This table summarizes calculated values of linear thermal expansion coefficient at 300 K, Poisson's ratio, Young's modulus and minimum optical phonon frequency for 16 crystals of space group P-43m. Each value comes from PET-OMAD-S, as implemented in UPET.

| crystal | linear thermal expansion at 300 K (×10⁻⁶/K) | Poisson's ratio | Young's modulus (GPa) | min. optical phonon at Γ (cm⁻¹) |
|---|---|---|---|---|
| Cu3AsSe4 | 8.8 | 0.3795 | 50.8 | 56 |
| Cd4Te3Se | 3.5 | 0.3613 | 35.8 | 32 |
| In4BiP3 | 5.8 | 0.3111 | 60.9 | 43 |
| In3BSb4 | 6.8 | 0.3080 | 59.5 | 44 |
| Zn4Te3Se | 7.9 | 0.2992 | 62.0 | 53 |
| In4SbAs3 | 6.5 | 0.2938 | 63.9 | 47 |
| GaIn3P4 | 4.3 | 0.2934 | 83.2 | 64 |
| In4SbP3 | 6.5 | 0.2901 | 71.4 | 54 |
| Al3InAs4 | 4.3 | 0.2838 | 82.0 | 57 |
| Al4AsP3 | 3.0 | 0.2798 | 103.7 | 107 |
| Si7Sn | 2.5 | 0.2787 | 105.7 | 83 |
| InB3P4 | 3.0 | 0.2627 | 178.6 | 130 |
| Ga3AlAs4 | 5.7 | 0.2582 | 93.3 | 68 |
| Ga4SbAs3 | 6.7 | 0.2519 | 89.2 | 68 |
| SiGe7 | 5.4 | 0.2473 | 101.8 | 73 |
| Si3C5 | 3.1 | 0.1278 | 519.1 | 422 |

The largest linear thermal expansion coefficient at 300 K in the table belongs to Cu3AsSe4 (8.8 ×10⁻⁶/K), and the smallest to Si7Sn (2.5 ×10⁻⁶/K). Crystals with a larger linear thermal expansion coefficient at 300 K tend to have a lower Young's modulus. An example of an exception is provided by Ga4SbAs3 and Cd4Te3Se. The linear thermal expansion coefficient at 300 K is larger for Ga4SbAs3 (6.7 ×10⁻⁶/K) than for Cd4Te3Se (3.5 ×10⁻⁶/K), but the Young's modulus is higher for Ga4SbAs3, at 89.2 GPa against 35.8 GPa. For the 3 entries that contain silicon, the mean linear thermal expansion coefficient at 300 K comes to 3.7 ×10⁻⁶/K. The other entries average 5.6 ×10⁻⁶/K.